## Comparing point defects in crystals that contain germanium by maximum gap near the Fermi level and maximum atomic spin moment

For 9 point defects in crystals that contain germanium we calculated the maximum gap near the Fermi level and maximum atomic spin moment with HSE06 in VASP 6.6.1, and the results are in the table below. These calculations start from structures that had already been relaxed with PBEsol.

<table>
<tr><th>crystal</th><th>crystal structure</th><th>defect</th><th>max. gap near the Fermi level (eV)</th><th>max. spin moment of an atom (μB)</th></tr>
<tr><td>MnGeO3</td><td>R-3</td><td>In-doped, cell of 40 atoms</td><td>2.41</td><td>4.6</td></tr>
<tr><td>Ge3N4</td><td>P6_3/m</td><td>N interstitial, cell of 29 atoms</td><td>2.03</td><td>0.4</td></tr>
<tr><td>Si5GeN8</td><td>Pm</td><td>N vacancy (site 2 of 8), cell of 27 atoms</td><td>1.86</td><td>0.2</td></tr>
<tr><td>Ge2SiN4</td><td>I-42d</td><td>Ge vacancy, cell of 27 atoms</td><td>1.68</td><td>0.5</td></tr>
<tr><td>TiGeO3</td><td>–</td><td>25% Sb, sheet</td><td>1.61</td><td>0.4</td></tr>
<tr><td>MnGeP2Se6</td><td>–</td><td>Ge-on-P antisite, sheet, cell of 30 atoms</td><td>1.38</td><td>4.3</td></tr>
<tr><td>ZrHfGe2O8</td><td>I-4</td><td>P-doped, cell of 24 atoms</td><td>1.24</td><td>0.1</td></tr>
<tr><td>SiGe</td><td>P3m1</td><td>P-doped, cell of 36 atoms</td><td>0.52</td><td>0.0</td></tr>
<tr><td>GeBiSbSe4</td><td>–</td><td>Mg-doped, sheet, cell of 28 atoms</td><td>0.49</td><td>0.1</td></tr>
</table>

Of all crystals in the table, In-doped MnGeO3 has the largest maximum gap near the Fermi level (2.41 eV) and Mg-doped GeBiSbSe4 the smallest maximum gap near the Fermi level (0.49 eV). On the whole, the maximum gap near the Fermi level and the maximum atomic spin moment go up together: a larger maximum gap near the Fermi level tends to come with a larger maximum atomic spin moment. The N vacancy in Si5GeN8 and the Ge-on-P antisite in MnGeP2Se6 go the other way. Although the maximum gap near the Fermi level of the N vacancy in Si5GeN8 (1.86 eV) is larger than that of the Ge-on-P antisite in MnGeP2Se6 (1.38 eV), the maximum atomic spin moment of the N vacancy in Si5GeN8 (0.2 μB) is smaller than that of the Ge-on-P antisite in MnGeP2Se6 (4.3 μB).